Computed ionisation energy and minimum direct gap of selected films that contain magnesium

For 10 films that contain magnesium, the ionisation energy and minimum direct gap given here were calculated with PBE0@PBE, using GPAW 26.7.0. The crystal structures had been relaxed with PBEsol before these calculations were performed.

```
crystal,crystal structure,film,ionisation energy (eV),minimum direct gap (eV)
NaMgF3(100),Pnma,11.0 Å,10.34,8.9
CsMgCl3(10-10),P6_3/mmc,18.7 Å,7.64,7.2
MgTa2O6(001),P4_2/mnm,9.2 Å,9.25,5.3
Sr2MgB2O6(100),C2/m,3.9 Å,5.82,4.9
Mg2Zn2SeS3(11-20),P3m1,3.9 Å,7.43,4.8
MgZnO2(11-20),R3m,6.5 Å,7.48,4.7
MgGeO3(001),C2/c,7.6 Å,8.34,4.5
MgGeSe3(11-20),R3c,6.6 Å,6.87,2.9
KMgSb(10-10),P6_3mc,8.3 Å,3.32,2.0
CaMg2Bi2(0001),P-3m1,7.6 Å,4.54,1.9
```

The ionisation energy ranges from 3.32 eV for KMgSb(10-10) to 10.34 eV for NaMgF3(100). Crystals with a higher ionisation energy tend, on the whole, to have a larger minimum direct gap as well. The tendency does not hold for MgGeO3(001) and Sr2MgB2O6(100). With an ionisation energy of 8.34 eV, MgGeO3(001) exceeds Sr2MgB2O6(100) (5.82 eV) in this respect, but its minimum direct gap of 4.5 eV is smaller than that of Sr2MgB2O6(100), which is 4.9 eV.